### Computed shear modulus, mean nearest-neighbour distance and bulk modulus of selected crystals that contain tantalum

Below are the shear modulus, mean nearest-neighbour distance and bulk modulus of 15 crystals that contain tantalum, each obtained from a MACE-MPA-0 calculation in MACE.

```
crystal      structure  shear modulus (GPa)  mean nearest-neighbour distance (Å)  bulk modulus (GPa)
Ta2V3CN4          P3m1                   87                                 2.12                 269
ZrTa6SiC4        P-6m2                   75                                 2.30                 243
HfTaN           Pmn2_1                   97                                 2.20                 223
TiTa2NbCo8         R3m                   74                                 2.50                 223
Ta2CuW          P4/mmm                   78                                 2.76                 217
Ti2TaNbCo8         R3m                   73                                 2.49                 211
Ta12AlAgPt2       P2/m                   84                                 2.65                 200
TiTaW2            P4mm                   74                                 2.76                 187
YTaO4           P2_1/c                   85                                 2.03                 179
TaInO4            P2/c                   65                                 1.98                 164
Ta3Nb3Pb2         Pmm2                   59                                 2.74                 156
Ta3Nb3Sn2          R32                   64                                 2.73                 155
TaSbO4            Cmmm                   52                                 2.05                 151
Ca2TaBiO6         C2/m                   52                                 2.11                 133
ZrTaAl4           Imma                   71                                 2.78                 133
```

Of the listed crystals, 4 contain oxygen. Their mean bulk modulus is 157 GPa, against 202 GPa for the remainder. Where the bulk modulus is higher, the shear modulus is usually higher too. Compare TiTa2NbCo8 and YTaO4: bulk modulus 223 GPa against 179 GPa, shear modulus 74 GPa against 85 GPa. Despite the higher bulk modulus, TiTa2NbCo8 has the lower shear modulus.